# Computed surface energy and mean nearest-neighbour distance for a set of films with (010) faces

This table collects the calculated surface energy and mean nearest-neighbour distance of 16 films with (010) faces. UPET 0.3.1 serves for all calculations, which use PET-MAD-S 1.6.

| crystal | crystal structure | film | surface energy (J/m²) | mean nearest-neighbour distance (Å) |
|---|---|---|---|---|
| ZrTiSi2(010) | Pmc2_1 | 15.4 Å | 2.38 | 2.51 |
| HfTaSi(010) | Pnma | 5.4 Å | 2.78 | 2.63 |
| TiSi(010) | Cmmm | 8.1 Å | 1.28 | 2.62 |
| FeTe2(010) | Pnnm | 12.3 Å | 0.82 | 2.50 |
| Sn2Sb2Se5(010) | Cm | 8.9 Å | 0.25 | 2.71 |
| AlBPN(010) | Cm | 6.1 Å | 0.87 | 1.72 |
| TiGa6W(010) | C2/m | 3.8 Å | 1.53 | 2.57 |
| AlGaInP3(010) | Cm | 4.0 Å | 0.69 | 2.33 |
| Ga5SbAs2P2(010) | Cm | 6.0 Å | 0.72 | 2.40 |
| TiSiGe(010) | Fdd2 | 6.4 Å | 1.75 | 2.53 |
| TiPdSi2(010) | P2_1/m | 7.0 Å | 1.28 | 2.42 |
| Mg3Cu5(010) | Amm2 | 6.0 Å | 1.43 | 2.55 |
| YNi(010) | Pnma | 6.1 Å | 1.43 | 2.60 |
| In4AsP3(010) | Cm | 8.4 Å | 0.59 | 2.53 |
| Zr4CN(010) | Cmmm | 3.8 Å | 2.08 | 2.24 |
| TaNbWC3(010) | Imm2 | 6.7 Å | 1.29 | 2.14 |

The entries do not reveal a consistent dependence of the mean nearest-neighbour distance on the surface energy.